Results for films that contain oxygen: ionisation energy, minimum direct gap and electron affinity

The calculations used PBE+D2 as implemented in Quantum ESPRESSO 7.5. They were carried out for 6 films that contain oxygen. The table gives the resulting ionisation energy, minimum direct gap and electron affinity. Before these calculations, all structures were relaxed with PBEsol.

```
crystal         crystal structure                    film  ionisation energy (eV)  minimum direct gap (eV)  electron affinity (eV)
ZrO2(100)                       –   8 Å, O at the surface                    7.30                    3.631                   3.665
LiNbO3(0001)                  R-3                   4.7 Å                    6.61                    4.127                   2.482
Zr3Se2O4(100)                   –  8 Å, Se at the surface                    5.66                    0.952                   4.969
NaLiAl2O4(010)               C2/m                   7.1 Å                    5.25                    3.123                   2.129
NaNO2(100)                   Imm2                   5.3 Å                    5.25                    2.403                   2.984
MgO(001)                rock salt                  10.5 Å                    5.23                    3.662                   1.571
```

The table shows a tendency. A higher ionisation energy usually comes with a larger electron affinity. ZrO2(100) does not fit this pattern when set beside Zr3Se2O4(100). Its ionisation energy is higher, 7.30 eV against 5.66 eV. Its electron affinity is smaller, 3.665 eV against 4.969 eV.